This memo reports the density and mean nearest-neighbour distance of 8 crystals that contain nickel. All values were calculated with PBEsol using VASP.

```json
[
  {"crystal": "NiCuAgPt", "structure": "Pmmm", "density (g/cm³)": 13.29, "mean nearest-neighbour distance (Å)": 2.5861},
  {"crystal": "Ni2WMo", "structure": "Pmm2", "density (g/cm³)": 12.86, "mean nearest-neighbour distance (Å)": 2.5792},
  {"crystal": "Al3Ni2Au3", "structure": "P4mm", "density (g/cm³)": 11.39, "mean nearest-neighbour distance (Å)": 2.5603},
  {"crystal": "NiTc", "structure": "P4/mmm", "density (g/cm³)": 10.72, "mean nearest-neighbour distance (Å)": 2.5393},
  {"crystal": "FeCoNiPt", "structure": "Pm", "density (g/cm³)": 12.86, "mean nearest-neighbour distance (Å)": 2.4844},
  {"crystal": "NiPt7Si5Ge3", "structure": "Pm", "density (g/cm³)": 12.31, "mean nearest-neighbour distance (Å)": 2.4137},
  {"crystal": "Ni8SiGe3", "structure": "Imm2", "density (g/cm³)": 8.81, "mean nearest-neighbour distance (Å)": 2.3399},
  {"crystal": "Ni3PtSi3Ge", "structure": "Pm", "density (g/cm³)": 8.47, "mean nearest-neighbour distance (Å)": 2.3056}
]
```

Of the crystals in the table, NiCuAgPt has the largest mean nearest-neighbour distance, at 2.5861 Å, and Ni3PtSi3Ge has the smallest, at 2.3056 Å. The data indicate that mean nearest-neighbour distance and density tend to increase together. A larger mean nearest-neighbour distance is mostly accompanied by a higher density. The tendency is not followed by Al3Ni2Au3 and FeCoNiPt. Here Al3Ni2Au3 has the larger mean nearest-neighbour distance, 2.5603 Å compared with 2.4844 Å, while its density of 11.39 g/cm³ is lower than the value of 12.86 g/cm³ for FeCoNiPt.